Consider 11 crystals of space group Pmm2. For each of them, transverse speed of sound, Poisson's ratio, mean nearest-neighbour distance and Young's modulus were calculated with SevenNet-l3i5, using SevenNet, and the results are collected in the table.

| crystal | transverse speed of sound (km/s) | Poisson's ratio | mean nearest-neighbour distance (Å) | Young's modulus (GPa) |
|---|---|---|---|---|
| TiMoN2 | 3.87 | 0.322 | 2.16 | 277.1 |
| Ba2SrZr3O9 | 3.74 | 0.266 | 2.26 | 200.7 |
| SiGe | 3.20 | 0.288 | 2.40 | 100.3 |
| Si7Sn | 3.63 | 0.275 | 2.40 | 99.5 |
| MnCoNi6 | 2.97 | 0.312 | 2.46 | 204.2 |
| Al4Co2NiIr | 2.86 | 0.349 | 2.47 | 176.2 |
| TaNbNi6 | 2.32 | 0.374 | 2.53 | 155.7 |
| Zr2TeN | 2.02 | 0.392 | 2.54 | 81.8 |
| Al4NiRh2Ir | 2.25 | 0.400 | 2.56 | 123.8 |
| In6Sb3AsP2 | 1.91 | 0.311 | 2.70 | 49.6 |
| Ni3Pd3Sn2 | 1.82 | 0.399 | 2.70 | 94.2 |

Next, set Young's modulus against transverse speed of sound. On the whole, the crystals with a higher Young's modulus are those with a higher transverse speed of sound. Al4Co2NiIr runs against this trend. Its Young's modulus is higher than that of Si7Sn (176.2 GPa against 99.5 GPa), yet its transverse speed of sound is lower (2.86 km/s against 3.63 km/s). Reading down the column, TiMoN2 has the highest Young's modulus, 277.1 GPa, and In6Sb3AsP2 the lowest, 49.6 GPa.